**Project table of films that contain mercury with work function, density of states near the Fermi level and mean nearest-neighbour distance**

We ran LDA calculations in CP2K 2026.2 on 6 films that contain mercury and collected their work function, density of states near the Fermi level and mean nearest-neighbour distance in the table below.

```
crystal           crystal structure                    film  work function (eV)  DOS within 0.2 eV of the Fermi level (states/eV per atom)  mean nearest-neighbour distance (Å)
La3Cu4Hg2(11-20)                  –  8 Å, Cu at the surface                3.51                                                        0.9                                 2.71
InHg(11-20)                       –  7 Å, Hg at the surface                4.42                                                        0.5                                 2.95
LaHg2(11-20)                 P6/mmm                   7.5 Å                4.10                                                        0.8                                 3.03
HgGeSb2(11-20)                  R3m                   6.7 Å                4.90                                                        0.6                                 2.64
La3Cd4Hg2(11-20)                  –  8 Å, Cd at the surface                3.95                                                        0.9                                 3.02
La3Ga4Hg2(11-20)                  –  8 Å, Ga at the surface                4.03                                                        0.9                                 2.97
```

Where the density of states near the Fermi level is higher, the work function is usually smaller. Take HgGeSb2(11-20) (density of states near the Fermi level 0.6 states/eV per atom, work function 4.90 eV) and InHg(11-20) (density of states near the Fermi level 0.5 states/eV per atom, work function 4.42 eV). The first has the higher density of states near the Fermi level, but its work function is larger, which goes against the trend. The work function ranges from 3.51 eV for La3Cu4Hg2(11-20) up to 4.90 eV for HgGeSb2(11-20).